### Calculated band gaps for crystals that contain carbon

The band gaps given here for 9 crystals that contain carbon were obtained by calculation, using LDA as implemented in FLEUR MaX-R8.1. All crystal structures in this set come from an earlier relaxation with PBE+D3(BJ). The mean atomic mass depends only on the formula and is listed for reference, not as a calculated result.

```
crystal  structure  mean atomic mass (u)  band gap (eV)
WTeC        Cmc2_1                 107.8           0.00
TaSbC2         R3m                  81.7           0.71
MoTeC       Cmc2_1                  78.5           0.00
NbSbC2         R3m                  59.7           0.32
Zr2CS2      I4/mmm                  51.7           0.00
GeC       P6_3/mmc                  42.3           0.87
GeSiC2       P-6m2                  31.2           1.31
Si2CO2       I-4m2                  20.0           2.57
HC           P-3m1                   6.5           3.49
```

Looking at the mean atomic mass and the band gap side by side, one tends to fall as the other rises. Compare TaSbC2 with Zr2CS2. Although TaSbC2 has the higher mean atomic mass (81.7 u, against 51.7 u for Zr2CS2), its band gap of 0.71 eV is larger than the 0.00 eV of Zr2CS2.